## Calculated bulk modulus and Young's modulus of crystals of space group Cmmm

Calculations with PET-OMat-S in UPET gave the bulk modulus and Young's modulus of the 10 crystals of space group Cmmm in this table.

| crystal | bulk modulus (GPa) | Young's modulus (GPa) |
|---|---|---|
| Mg3Sn | 45 | 60.83 |
| Hf2Ag | 99 | 77.66 |
| ZnCoF4 | 98 | 91.35 |
| TiCoNi2Si8 | 132 | 127.59 |
| Fe4Co3Pd | 169 | 133.27 |
| ZrNiH2 | 143 | 138.09 |
| Fe2CoPd | 170 | 138.62 |
| FeNiPdPt | 157 | 168.05 |
| VPbO4 | 167 | 190.12 |
| HfGeO4 | 206 | 272.61 |

- As a tendency, the Young's modulus is higher where the bulk modulus is higher.
- The tendency does not hold for Fe4Co3Pd against FeNiPdPt. With a bulk modulus of 169 GPa against 157 GPa, Fe4Co3Pd still has a Young's modulus of 133.27 GPa, which is lower than the 168.05 GPa of FeNiPdPt.
- At 206 GPa, the bulk modulus of HfGeO4 is the highest. At 45 GPa, that of Mg3Sn is the lowest.